For each of 19 crystals of space group P4mm that contain nitrogen, the table shows the minimum optical phonon frequency, lattice parameter a and maximum zone-centre phonon frequency without LO shift. These figures were computed with PET-OMAD-S, using UPET.

```
crystal     min. optical phonon at Γ (cm⁻¹)  a (Å)  max. phonon at Γ, no LO shift (cm⁻¹)
Hf3SiCN3                            -327.68  3.164                                641.51
Y2ScAlN4                            -254.01  3.301                                783.62
Y2ScGaN4                            -214.10  3.329                                735.07
Sc2GaIn3N6                          -117.15  3.209                                691.67
Li2PbBiN                             -82.39  3.337                                570.69
Hf2TiMoN4                            -56.24  3.112                                629.49
Ti2HgN2                              -30.12  3.859                                657.11
ScAl2InN4                             14.03  3.093                                761.77
Ti2CdN2                               35.07  3.873                                646.24
Ti2ZnN2                               54.74  3.869                                654.87
Hf3WCN3                               67.36  3.169                                624.52
TaMo2SbN2                             83.07  3.115                                560.49
Y2ScInN4                              83.95  3.355                                614.12
Ba2ScVN4                              93.64  3.951                                864.44
Hf3TiC2N2                            102.61  3.186                                632.68
Hf2Nb2CN3                            103.11  3.151                                677.62
Hf3TiCN3                             103.95  3.161                                638.49
Zr2Nb2CN3                            113.78  3.170                                649.92
Ti2Nb2CN3                            143.19  3.063                                630.80
```

Ti2Nb2CN3 has the highest minimum optical phonon frequency in the table, 143.19 cm⁻¹. The lowest minimum optical phonon frequency belongs to Hf3SiCN3, at -327.68 cm⁻¹. No clear trend links the minimum optical phonon frequencies to the maximum zone-centre phonon frequencies without LO shift in these data. With 641.51 cm⁻¹ and 638.49 cm⁻¹, Hf3SiCN3 and Hf3TiCN3 have almost equal maximum zone-centre phonon frequencies without LO shift. Their minimum optical phonon frequencies, -327.68 cm⁻¹ and 103.95 cm⁻¹, are clearly apart. Crystals that contain niobium, 3 in all, average 120.03 cm⁻¹ in minimum optical phonon frequency, against -27.70 cm⁻¹ for the rest. The table lists phonon frequencies. Any negative entry marks an imaginary frequency, and so a structure that is not stable in this form.